The table below lists the interlayer binding energy, mean nearest-neighbour distance, layer spacing and band gap of 11 sheets that contain selenium, all calculated with LDA in GPAW.

```
crystal	form	binding energy of the two layers (J/m²)	mean nearest-neighbour distance (Å)	layer spacing (Å)	band gap (eV)
Ga2SeS	parallel, S over Se	0.063	2.3830	8.461	1.90
HfSeS	parallel, S over S	0.206	2.5514	5.843	0.44
WTeSe	turned 180°, Se over a hollow	0.156	2.5733	6.868	0.98
MoSe2	turned 180°, Se over Se	0.091	2.4983	7.055	1.45
GaInSe2	parallel, Se over Se	0.071	2.5280	8.819	1.28
TiSe2	parallel, Se over a deeper Se	0.314	2.5113	5.858	0.00
Bi2Te2Se	turned 180°, Te over Te	0.107	3.0122	10.912	0.56
GeSeS	turned 180°, S over S	0.203	2.4508	5.769	0.00
GeSe	parallel, Ge over Se	0.087	2.5081	5.218	1.53
GaSe	parallel, Se over Se	0.066	2.4284	8.587	1.75
In2SeS	parallel, S over In	0.165	2.5539	8.014	1.16
```

On the whole, the band gap and the interlayer binding energy move in opposite directions: a larger band gap tends to come with a lower interlayer binding energy. The trend breaks for In2SeS and Bi2Te2Se. In2SeS has a band gap of 1.16 eV and Bi2Te2Se one of 0.56 eV, yet the interlayer binding energy is 0.165 J/m² for In2SeS and 0.107 J/m² for Bi2Te2Se, so higher for In2SeS.